Ionisation energy and minimum direct gap for a set of films that contain rubidium

The data cover 11 films that contain rubidium. For each one the table gives the ionisation energy and minimum direct gap. We calculated them with PBE, using CP2K 2026.2.

```
crystal,crystal structure,film,ionisation energy (eV),minimum direct gap (eV)
RbKY2F8(11-20),–,"8 Å, Rb at the surface",7.6,6.468
RbKGeF6(11-20),P3m1,5.9 Å,7.4,5.352
RbF(001),rock salt,23.0 Å,5.6,4.961
RbTlSnF6(11-20),P3m1,12.4 Å,7.9,4.785
RbKCl2(110),P4/mmm,16.4 Å,6.0,4.763
RbAsF6(11-20),R-3,11.7 Å,9.3,4.557
Cs4RbF5(010),C2/m,4.3 Å,5.1,4.175
Rb2KScH6(110),Fm-3m,9.7 Å,4.7,2.749
CsRbAu2Se2(010),Amm2,14.3 Å,4.1,1.561
Rb2PdC2(11-20),P-3m1,5.5 Å,1.4,1.102
RbO(100),Immm,12.5 Å,1.9,0.814
```

The table shows a trend. Where the ionisation energy is higher, the minimum direct gap is mostly larger. RbAsF6(11-20) is an exception. Its ionisation energy is higher than that of RbKGeF6(11-20) (9.3 eV against 7.4 eV). Yet its minimum direct gap is smaller: 4.557 eV against 5.352 eV.

6 crystals in the table contain fluorine. Their mean ionisation energy is 7.2 eV, against 3.6 eV for the rest. RbAsF6(11-20) has the highest ionisation energy in the table, 9.3 eV. Rb2PdC2(11-20) has the lowest ionisation energy, 1.4 eV.